### Crystals that contain sodium: band gap and maximum atomic spin moment

All values below are calculated results, not measurements: band gap and maximum atomic spin moment of 7 crystals that contain sodium, obtained with PBE+U using GPAW. Before these calculations, all crystal structures were relaxed with PBE.

| crystal | structure | band gap (eV) | max. spin moment of an atom (μB) |
|---|---|---|---|
| NaVO2 | C2/m | 2.5 | 1.849 |
| NaZr2CoF11 | C2/m | 3.6 | 2.715 |
| Na2CrInO4 | C2/m | 2.7 | 2.875 |
| NaCrF3 | Cmcm | 2.4 | 3.618 |
| NaZr2CoCl11 | C2/m | 2.3 | 2.616 |
| NaMnO2 | C2/m | 1.9 | 3.798 |
| NaNiO2 | C2/m | 0.4 | 1.247 |

Of all entries, NaMnO2 has the largest maximum atomic spin moment, at 3.798 μB. NaNiO2 has the smallest, at 1.247 μB. In this set, maximum atomic spin moment does not follow band gap in any clear way.